The values below are calculated, not measured. They give the maximum shift of a host atom, outward shift of the neighbours, maximum gap near the Fermi level and maximum atomic spin moment of 7 point defects in crystals that contain boron, from rev-vdW-DF2 runs in VASP.

```
crystal   crystal structure                                                                             defect  max. shift of a host atom (Å)  mean outward shift of neighbours (Å)  max. gap near the Fermi level (eV)  max. spin moment of an atom (μB)
Al2GaBN4                 Pm                                                       Ga vacancy, cell of 31 atoms                          0.147                                  0.10                               1.801                             0.449
AlBN2                    Cm                                                        B vacancy, cell of 31 atoms                          0.340                                  0.23                               2.273                             0.613
GaBS2                 P-6m2                                                        B vacancy, cell of 31 atoms                          0.472                                  0.47                               0.472                             0.217
AlB3N4                   Pm                                          N vacancy (site 1 of 4), cell of 31 atoms                          0.357                                  0.12                               1.938                             0.124
BN                    P-6m2  N vacancy (site 2 of 2), −3% biaxial strain in the (0001) plane, cell of 35 atoms                          0.151                                 -0.15                               2.388                             0.093
BP                    P-6m2                                          P vacancy (site 1 of 2), cell of 35 atoms                          0.053                                 -0.05                               0.235                             0.119
BPS4                   I222         P-on-S antisite, +2.4% biaxial strain in the (001) plane, cell of 36 atoms                          0.077                                 -0.01                               0.926                             0.311
```

The maximum shift of a host atom and the outward shift of the neighbours tend to rise together. A larger maximum shift of a host atom usually comes with a larger outward shift of the neighbours. Among the departures from this tendency is the N vacancy in BN. Its maximum shift of a host atom of 0.151 Å exceeds the 0.077 Å of the P-on-S antisite in BPS4, whereas its outward shift of the neighbours (-0.15 Å) is smaller than the -0.01 Å found for the P-on-S antisite in BPS4. The outward shift of the neighbours is largest for the B vacancy in GaBS2 (0.47 Å) and smallest for the N vacancy in BN (-0.15 Å).